### Computed mean nearest-neighbour distance, net spin moment per atom and density of states near the Fermi level for crystals that contain rhodium

For 9 crystals that contain rhodium, the mean nearest-neighbour distance, net spin moment per atom and density of states near the Fermi level come from calculations with PBEsol in VASP. The table collects them. The formula alone gives the mean atomic mass. No calculation was needed for it.

```
crystal,mean atomic mass (u),mean nearest-neighbour distance (Å),net moment per atom (μB),DOS within 0.2 eV of the Fermi level (states/eV per atom)
TiMnRh2 (Heusler),77.2,2.6248,1.2,0.33
Co3Rh3W2 (Amm2),106.7,2.5530,0.2,0.67
GdRh3B (Pm-3m),95.4,2.2539,1.4,0.69
AlCoRh (P3m1),62.9,2.4945,0.3,0.88
PrIn5Rh (P4/mmm),116.8,2.8809,0.3,1.00
DyIn5Rh (P4/mmm),119.9,2.8613,0.6,1.04
Fe3RhN (Pm-3m),56.9,2.0441,1.6,1.10
Co2Rh (C2/m),73.6,2.4674,1.2,1.47
CoRh (P2/m),80.9,2.5216,1.0,1.51
```

The net spin moment per atom is largest for Fe3RhN (1.6 μB) and smallest for Co3Rh3W2 (0.2 μB). In general, a larger net spin moment per atom goes with a smaller mean nearest-neighbour distance. An exception to the trend: TiMnRh2 has a larger net spin moment per atom than AlCoRh (1.2 μB against 0.3 μB), but a larger mean nearest-neighbour distance (2.6248 Å against 2.4945 Å).